Each row of the table is one of 7 single layers, and the columns give the mean nearest-neighbour distance and band gap. These values were obtained by calculation with revPBE+D3(BJ) in Quantum ESPRESSO 7.5.

| crystal | mean nearest-neighbour distance (Å) | band gap (eV) |
|---|---|---|
| BiSbTeSe2 | 2.8912 | 1.0 |
| BiAsTeSe2 | 2.7959 | 1.1 |
| In2SeS | 2.5981 | 1.9 |
| InS | 2.5414 | 2.0 |
| Ga2SeS | 2.4087 | 2.4 |
| Al2SeS | 2.3797 | 2.1 |
| GeC | 1.8712 | 2.2 |

The largest mean nearest-neighbour distance belongs to BiSbTeSe2 (2.8912 Å), the smallest to GeC (1.8712 Å). In this table, band gap and mean nearest-neighbour distance tend to pull against each other, with a larger band gap in most cases pairing with a smaller mean nearest-neighbour distance. The trend breaks for Ga2SeS and Al2SeS: Ga2SeS has a larger band gap (2.4 eV, against 2.1 eV for Al2SeS), but the mean nearest-neighbour distance of Ga2SeS is larger, at 2.4087 Å against 2.3797 Å.